Calculated electron affinity, band gap and ionisation energy of films with (110) faces

The electron affinity, band gap and ionisation energy shown below were computed for 16 films with (110) faces using PBEsol in Quantum ESPRESSO. The structures used here had previously been relaxed with PBE.

```
crystal         crystal structure                     film  electron affinity (eV)  band gap (eV)  ionisation energy (eV)
SiO2(110)                     I-4                   18.8 Å                    4.33            3.8                     8.1
LiNO2(110)                   Imm2                   13.9 Å                    4.23            2.0                     6.2
SiC(110)              zinc blende         15.5 Å, H-capped                    3.47            1.6                     5.0
GaSb(110)                       –  13 Å, Sb at the surface                    4.16            0.4                     4.5
In2Se3(110)                  Imm2                   11.6 Å                    4.83            1.2                     6.0
Cd5Te3Se2(110)                  –  12 Å, Se at the surface                    4.51            0.9                     5.4
GeSiC2(110)                 I-42d         11.1 Å, H-capped                    2.84            1.9                     4.8
HgSe(110)             zinc blende                   11.1 Å                    5.08            0.3                     5.3
InP(110)                        –   13 Å, P at the surface                    4.24            0.9                     5.2
InCuSe2(110)                I-42d                    6.2 Å                    4.43            0.8                     5.2
PbSe(110)               rock salt                    8.7 Å                    3.67            1.1                     4.8
BN(110)               zinc blende                   12.8 Å                    4.30            2.4                     6.7
CsH(110)                CsCl type                   13.6 Å                    0.69            2.2                     2.8
Ta2O5(110)                   Cmmm                   14.9 Å                    4.23            2.3                     6.5
HgTe(110)             zinc blende                    4.7 Å                    3.89            1.2                     5.1
C(110)                    diamond          3.8 Å, H-capped                    1.09            2.8                     3.9
```

Among these crystals, SiO2(110) has the highest ionisation energy, at 8.1 eV, while CsH(110) has the lowest, at 2.8 eV. A larger electron affinity generally goes along with a higher ionisation energy in this set. An example of an exception is provided by HgSe(110) and BN(110). The electron affinity is larger for HgSe(110) (5.08 eV) than for BN(110) (4.30 eV), but the ionisation energy is lower for HgSe(110), at 5.3 eV against 6.7 eV. The comparison of InCuSe2(110) with LiNO2(110) gives a further case of this kind. With an electron affinity of 4.43 eV, InCuSe2(110) lies above LiNO2(110) at 4.23 eV, and still its ionisation energy (5.2 eV) is lower than that of LiNO2(110) (6.2 eV). Averaged over the 3 crystals that contain oxygen, the ionisation energy is 6.9 eV, while the remaining crystals average 5.0 eV.